**Table of mean nearest-neighbour distance and density of states near the Fermi level: crystals of space group Pmm2**

Logged here are 13 crystals of space group Pmm2 with their mean nearest-neighbour distance and density of states near the Fermi level, computed at the r2SCAN level using VASP. The column of mean atomic mass comes from the chemical formula, not from the calculations.

| crystal | mean nearest-neighbour distance (Å) | mean atomic mass (u) | DOS within 0.2 eV of the Fermi level (states/eV per atom) |
|---|---|---|---|
| ZrTaNb2N4 | 2.21 | 64.25 | 0.35 |
| Si2GeC | 2.09 | 35.20 | 0.07 |
| Ti3WSi2Ge2 | 2.63 | 66.11 | 0.45 |
| TaNbC2 | 2.27 | 74.47 | 0.79 |
| AlCu3Ag4 | 2.64 | 81.14 | 0.27 |
| SiC | 1.82 | 20.05 | 0.14 |
| PtRuW2 | 2.73 | 165.96 | 0.73 |
| CoPdSbAs | 2.49 | 90.51 | 0.55 |
| CuAg5Sn2 | 2.89 | 105.04 | 0.26 |
| Ni6Ag2BiSb | 2.46 | 89.86 | 0.71 |
| ZrHf2TiSi4 | 2.65 | 76.05 | 0.40 |
| ZrHf2Nb | 2.98 | 135.28 | 1.06 |
| AlBSbAs | 2.30 | 58.62 | 0.03 |

There is a general tendency in the table for a larger mean nearest-neighbour distance to go with a higher mean atomic mass, although it does not hold for every pair. Compare ZrHf2TiSi4 and CoPdSbAs. Although ZrHf2TiSi4 has the larger mean nearest-neighbour distance (2.65 Å, with 2.49 Å for CoPdSbAs), its mean atomic mass is lower, at 76.05 u against 90.51 u. Mean nearest-neighbour distance runs from 1.82 Å for SiC up to 2.98 Å for ZrHf2Nb. Whether every crystal here can actually be made is not something these calculations tell us. Some are known only on paper.